A table of crystals of two elements with their Fermi velocity, volume per atom and density

Calculations with r2SCAN in the unnamed plane-wave code give the Fermi velocity, volume per atom and density for the 8 crystals of two elements in the table below. The mean atomic mass is fixed by the composition, so it is given here without any calculation.

| crystal | structure | mean Fermi velocity (×10⁵ m/s) | mean atomic mass (u) | volume per atom (Å³) | density (g/cm³) |
|---|---|---|---|---|---|
| Cd3Pd | Cu3Au type | 12.8 | 110.91 | 18.54 | 9.93 |
| InBi | CsCl type | 11.8 | 161.90 | 29.06 | 9.25 |
| CdPt | P4/mmm | 10.7 | 153.75 | 17.01 | 15.01 |
| YAl3 | Cu3Au type | 8.6 | 42.46 | 19.13 | 3.69 |
| Nb3Au | Cmmm | 4.7 | 118.92 | 17.71 | 11.15 |
| GaSe | zinc blende | 4.2 | 74.35 | 28.44 | 4.34 |
| NiW | Pmma | 4.0 | 121.27 | 13.04 | 15.45 |
| LuTe | WC type | 3.8 | 151.28 | 27.64 | 9.09 |

If we compare two crystals, the one with the higher density will in most cases have the smaller volume per atom. One exception: InBi has a higher density than YAl3 (9.25 g/cm³ against 3.69 g/cm³), while its volume per atom is larger (29.06 Å³ against 19.13 Å³). One might expect InBi to be less dense than YAl3, since each atom takes up more room. Its atoms, however, are heavier on average (161.90 u compared with 42.46 u), and this is why InBi ends up denser. The volume per atom ranges from 13.04 Å³ for NiW up to 29.06 Å³ for InBi.